This table collects 16 crystals of space group Imm2 together with their minimum direct gaps. The values come from calculations with LDA, run in GPAW 26.7.0. A different method, PBE, was used earlier to relax the crystal structures. The mean atomic mass in the table is not a result of the calculations. It follows directly from the chemical formula.

```
crystal      mean atomic mass (u)  minimum direct gap (eV)
GaIn2P3                      65.4                     0.46
AlGa2As2P                    57.9                     0.89
Al2Ga2InAs5                  68.3                     0.24
LaYAl2O6                     37.8                     4.07
Zr3Sn3N8                     53.0                     0.84
Zr3Si3N8                     33.6                     1.23
Al3Ga2As5                    59.5                     0.90
Si3Ge3N8                     29.6                     1.90
Na2Bi2SeO3                   73.9                     1.59
Zn2CdTe3                    104.3                     0.59
ScAlGaN3                     30.6                     1.96
KLaZr2O6                     45.6                     3.62
LaLuAl2O6                    46.4                     4.36
AlGa4P5                      46.1                     1.64
MgZn2O3                      33.8                     1.36
AlGa2As3                     65.2                     0.51
```

The largest minimum direct gap belongs to LaLuAl2O6 (4.36 eV), and the smallest to Al2Ga2InAs5 (0.24 eV). There is a tendency here: a higher mean atomic mass usually goes along with a smaller minimum direct gap. Na2Bi2SeO3 and Zr3Sn3N8 go against this. With 73.9 u, Na2Bi2SeO3 has the higher mean atomic mass (for Zr3Sn3N8 it is 53.0 u), but the minimum direct gap of Na2Bi2SeO3, 1.59 eV, is larger than that of Zr3Sn3N8, 0.84 eV. Likewise, LaLuAl2O6 has a higher mean atomic mass than Zr3Si3N8 (46.4 u and 33.6 u), and still its minimum direct gap (4.36 eV) is larger than that of Zr3Si3N8 (1.23 eV).